### Elastic constant C11, lattice parameter a and Debye temperature of crystals with the cubic Laves structure

For 6 crystals with the cubic Laves structure, elastic constant C11, lattice parameter a and Debye temperature were calculated with EAM, using LAMMPS.

| crystal | C11 (GPa) | a (Å) | elastic Debye temperature (K) |
|---|---|---|---|
| TaFe2 | 338 | 6.79 | 388 |
| ZrFe2 | 329 | 6.90 | 489 |
| ZrCo2 | 228 | 6.93 | 385 |
| TiMo2 | 251 | 7.50 | 389 |
| ZrMo2 | 348 | 7.57 | 409 |
| MgAg2 | 106 | 7.77 | 249 |

Debye temperature ranges from 249 K for MgAg2 to 489 K for ZrFe2. Crystals with a higher elastic constant C11 mostly have a higher Debye temperature as well. Compare TaFe2 and ZrFe2: the elastic constant C11 is higher for TaFe2 (338 GPa, against 329 GPa), but the Debye temperature is lower (388 K, against 489 K).